**A table of mean nearest-neighbour distance, density of states near the Fermi level and net spin moment per atom for crystals of three elements**

Below are 9 crystals of three elements. For each one the table gives the mean nearest-neighbour distance, density of states near the Fermi level and net spin moment per atom, as calculated with PBE in the unnamed code.

```
crystal,mean nearest-neighbour distance (Å),DOS within 0.2 eV of the Fermi level (states/eV per atom),net moment per atom (μB)
CuSO4 (F-43m),1.559,0.966,0.17
TiVO4 (Cmmm),1.934,0.483,0.17
Al2Fe6C (P4/mmm),2.180,0.741,1.12
Co4PtGe (P-6m2),2.416,1.198,0.96
Co3Ni2Cu2 (I4mm),2.484,1.015,0.86
Mn3Cr3Ge2 (P-6m2),2.502,0.796,0.50
LaMn2Si2 (I4/mmm),2.537,0.615,0.72
TiCo2Mo (Heusler),2.598,0.739,0.90
ScHf2V (Pmm2),2.987,1.099,0.24
```

In this table, density of states near the Fermi level and net spin moment per atom show no clear relation to each other. The table spans density of states near the Fermi level values from 0.483 states/eV per atom for TiVO4 up to 1.198 states/eV per atom for Co4PtGe.